The following table summarizes the change in volume per atom and distance to the site's neighbours of 14 point defects in crystals that contain bismuth, as calculated with SevenNet at the SevenNet-l3i5 level.

<table>
<tr><th>crystal</th><th>crystal structure</th><th>defect</th><th>change in volume (%)</th><th>mean distance to neighbours (Å)</th></tr>
<tr><td>CuBi2</td><td>I4/mcm</td><td>Pt-doped, cell of 24 atoms</td><td>0.2</td><td>2.961</td></tr>
<tr><td>Bi</td><td>R-3m</td><td>Co-doped, cell of 32 atoms</td><td>-2.9</td><td>2.769</td></tr>
<tr><td>La2BiO2</td><td>I4/mmm</td><td>25% Lu</td><td>-4.6</td><td>2.196</td></tr>
<tr><td>NiBi</td><td>NiAs type</td><td>25% Sb</td><td>-3.0</td><td>2.676</td></tr>
<tr><td>LaSc2BiO6</td><td>R3</td><td>25% Zr</td><td>0.3</td><td>2.126</td></tr>
<tr><td>NaBiO3</td><td>R-3</td><td>Mg-doped, cell of 30 atoms</td><td>-3.4</td><td>2.206</td></tr>
<tr><td>TiNiBi2S6</td><td>R3</td><td>Pb-doped, cell of 40 atoms</td><td>-0.2</td><td>2.939</td></tr>
<tr><td>Pd9Sn2Bi</td><td>P4/mmm</td><td>Pb-doped, cell of 24 atoms</td><td>0.8</td><td>2.899</td></tr>
<tr><td>Ca4Bi2O</td><td>I4/mmm</td><td>10% Te</td><td>0.7</td><td>3.373</td></tr>
<tr><td>TaBiSN2</td><td>P-6m2</td><td>Pb-doped, cell of 30 atoms</td><td>0.9</td><td>2.537</td></tr>
<tr><td>B3BiSbAs</td><td>P3m1</td><td>Si-doped, cell of 24 atoms</td><td>-0.4</td><td>2.155</td></tr>
<tr><td>Ti4Bi2O11</td><td>C2/m</td><td>4.55% P</td><td>3.6</td><td>2.364</td></tr>
<tr><td>YPtBi</td><td>half-Heusler</td><td>Co-doped, cell of 24 atoms</td><td>-1.7</td><td>2.854</td></tr>
<tr><td>NaBiTe2</td><td>R3m</td><td>25% Mg</td><td>-5.6</td><td>2.849</td></tr>
</table>

- For the crystals in the table, the distance to the site's neighbours gives no clear indication of the change in volume per atom.
- The smallest change in volume per atom is obtained for NaBiTe2 with 25% Mg, with -5.6 %, and the largest for Ti4Bi2O11 with 4.55% P, with 3.6 %.
- Nearly the same distance to the site's neighbours is calculated for La2BiO2 with 25% Lu (2.196 Å) and Si-doped B3BiSbAs (2.155 Å), while the values of the change in volume per atom, -4.6 % and -0.4 %, are clearly different.